Listed below are 7 films with (110) faces with their minimum direct gap and electron affinity. All values were computed with PBE+D3(BJ) using Quantum ESPRESSO. The atomic positions and cell shapes come from an earlier relaxation with PBEsol.

| crystal | crystal structure | film | minimum direct gap (eV) | electron affinity (eV) |
|---|---|---|---|---|
| AgCl(110) | – | 10 Å, Ag at the surface | 1.00 | 4.52 |
| CdSe(110) | zinc blende | 10.7 Å | 1.26 | 4.35 |
| SrCaSbI(110) | P4/mmm | 6.6 Å | 0.84 | 3.04 |
| BaS(110) | rock salt | 6.7 Å | 1.19 | 2.27 |
| CsI(110) | rock salt | 13.5 Å | 3.51 | 1.60 |
| RbCl(110) | CsCl type | 8.2 Å | 4.22 | 1.22 |
| RbH(110) | rock salt | 10.5 Å | 2.38 | 0.95 |

A larger electron affinity mostly goes with a smaller minimum direct gap in these crystals. Counter to this, AgCl(110) combines a larger electron affinity than SrCaSbI(110) (4.52 eV against 3.04 eV) with a larger minimum direct gap (1.00 eV against 0.84 eV). No crystal in the table exceeds AgCl(110) in electron affinity (4.52 eV), and none falls below RbH(110) (0.95 eV).